Calculated substitution energy, distance to the site's neighbours and change in volume per atom for bromine-doped crystals

This table holds calculated substitution energy, distance to the site's neighbours and change in volume per atom for 8 bromine-doped crystals. The method is LDA, and the program is CP2K 2026.2.

```
crystal      crystal structure                                                              defect  substitution energy (eV)  mean distance to neighbours (Å)  change in volume (%)
TiMo3Te5Se3               P3m1                                          Br-doped, cell of 36 atoms                      0.40                            2.626                 0.177
SiPCl                       Cc                                          Br-doped, cell of 30 atoms                      0.34                            2.263                 0.577
HgS                zinc blende                                          Br-doped, cell of 32 atoms                     −0.27                            2.894                 2.327
TiMoSe2S2                 P3m1                                          Br-doped, cell of 24 atoms                     −0.35                            2.597                 2.074
PbSb2Te4                  R-3m                                          Br-doped, cell of 28 atoms                     −0.37                            3.042                 0.235
ZrMo3Te8                    Pm                                          Br-doped, cell of 24 atoms                     −0.49                            2.762                 2.577
Bi2Sb4Te9                   Cm                                          Br-doped, cell of 30 atoms                     −0.68                            3.221                −0.009
Sn2TeSeS2                 P3m1  Br-doped, −2% biaxial strain in the (0001) plane, cell of 24 atoms                     −1.43                            2.903                −0.475
```

The substitution energy ranges from −1.43 eV for Br-doped Sn2TeSeS2 up to 0.40 eV for Br-doped TiMo3Te5Se3. Crystals with a larger distance to the site's neighbours mostly have a lower substitution energy. Compare Br-doped TiMo3Te5Se3 and Br-doped SiPCl. The distance to the site's neighbours of Br-doped TiMo3Te5Se3 is larger, 2.626 Å against 2.263 Å, but its substitution energy is higher: 0.40 eV against 0.34 eV. These are neutral defects. Atoms removed or added are exchanged with the pure elements.